## Crystals that contain lithium: effective electron mass and band gap

Listed are 6 crystals that contain lithium. For each, effective electron mass and band gap were calculated with PW91, using Quantum ESPRESSO 7.5. All structures had been relaxed beforehand using PBEsol.

| crystal | structure | electron mass (mₑ) | band gap (eV) |
|---|---|---|---|
| LiAgCl2 | R-3m | 0.6 | 2.98 |
| Li2CuCl3 | P-3m1 | 0.4 | 2.46 |
| LiTaNbAgO6 | R3 | 1.3 | 2.13 |
| Li2CuI3 | P-3m1 | 0.5 | 1.66 |
| LiSbTe2 | R-3m | 0.2 | 0.73 |
| LiAgH2 | R-3m | 0.2 | 0.66 |

In most cases, the larger the effective electron mass, the larger the band gap. LiTaNbAgO6 and LiAgCl2 do not follow this tendency. The effective electron mass of LiTaNbAgO6 is larger (1.3 mₑ vs. 0.6 mₑ), yet its band gap is smaller than that of LiAgCl2 (2.13 eV vs. 2.98 eV). Band gaps calculated with PW91 are usually smaller than measured ones.